### Results for films with (11-20) faces, mean nearest-neighbour distance and surface energy

Below are 13 films with (11-20) faces with their mean nearest-neighbour distance and surface energy. The values were calculated with PET-OMAD-S, using UPET.

| crystal | crystal structure | film | mean nearest-neighbour distance (Å) | surface energy (J/m²) |
|---|---|---|---|---|
| Ga3In2SbAs4(11-20) | R3m | 6.3 Å | 2.50 | 0.55 |
| Zn2TeSe(11-20) | P3m1 | 10.3 Å | 2.45 | 0.26 |
| GaP(11-20) | wurtzite | 3.8 Å | 2.29 | 0.70 |
| LiAlS2(11-20) | R3m | 5.7 Å | 2.22 | 0.46 |
| In2PN(11-20) | P3m1 | 5.8 Å | 2.21 | 0.65 |
| ZrNbCN(11-20) | P3m1 | 9.4 Å | 2.14 | 3.04 |
| WN(11-20) | WC type | 10.0 Å | 2.13 | 1.89 |
| ZrHfN2(11-20) | P-6m2 | 6.2 Å | 2.12 | 2.48 |
| HfTiN2(11-20) | P-6m2 | 9.2 Å | 2.07 | 2.62 |
| Ga2CS(11-20) | R3m | 7.0 Å | 2.02 | 1.04 |
| Al2PN(11-20) | P3m1 | 5.2 Å | 1.97 | 0.80 |
| V2C(11-20) | CdI2 type | 4.3 Å | 1.94 | 3.55 |
| SiPbC2(11-20) | R3m | 3.4 Å | 1.87 | 1.16 |

V2C(11-20) has the highest surface energy in the table (3.55 J/m²). The lowest surface energy belongs to Zn2TeSe(11-20) (0.26 J/m²). There is a tendency for the surface energy to be lower in crystals whose mean nearest-neighbour distance is larger.

An exception is ZrNbCN(11-20): its mean nearest-neighbour distance is larger than that of Al2PN(11-20) (2.14 Å against 1.97 Å), yet its surface energy is higher (3.04 J/m² against 0.80 J/m²). HfTiN2(11-20) is another exception. Its mean nearest-neighbour distance is larger than that of SiPbC2(11-20) (2.07 Å against 1.87 Å), yet its surface energy is higher (2.62 J/m² against 1.16 J/m²). The mean surface energy is 2.20 J/m² for the 4 crystals that contain carbon and 1.16 J/m² for the remainder.